# Calculated maximum atomic spin moment and density of states near the Fermi level of films with (10-10) faces that contain nickel

For 8 films with (10-10) faces that contain nickel, maximum atomic spin moment and density of states near the Fermi level were computed. The method was PBEsol, and the program was Quantum ESPRESSO. The table shows the results.

```
crystal              crystal structure                     film  max. spin moment of an atom (μB)  DOS within 0.2 eV of the Fermi level (states/eV per atom)
Ni(10-10)                          hcp                   10.6 Å                               0.8                                                        1.9
NiPd(10-10)                       R-3m                    3.8 Å                               1.0                                                        1.8
NiPt(10-10)                       R-3m                    6.2 Å                               0.9                                                        1.6
CoNi(10-10)                       R-3m                    3.5 Å                               1.9                                                        1.4
FeNi(10-10)                       R-3m                    3.6 Å                               2.8                                                        1.2
Al6Co2NiRu3(10-10)               P-3m1                    3.6 Å                               1.3                                                        0.9
MnNiTe2(10-10)                   P-3m1                   13.9 Å                               3.6                                                        0.5
Mn5Ni2Pd3Ge5(10-10)                  –  10 Å, Ni at the surface                               3.5                                                        0.5
```

Where the maximum atomic spin moment is larger, the density of states near the Fermi level is mostly lower. Compare NiPd(10-10) and NiPt(10-10). For NiPd(10-10), the maximum atomic spin moment is 1.0 μB, for NiPt(10-10) it is 0.9 μB. So the maximum atomic spin moment of NiPd(10-10) is larger. But the density of states near the Fermi level of NiPd(10-10), 1.8 states/eV per atom, is higher than that of NiPt(10-10), 1.6 states/eV per atom. MnNiTe2(10-10) has the largest maximum atomic spin moment in the table, 3.6 μB. The smallest maximum atomic spin moment belongs to Ni(10-10), with 0.8 μB.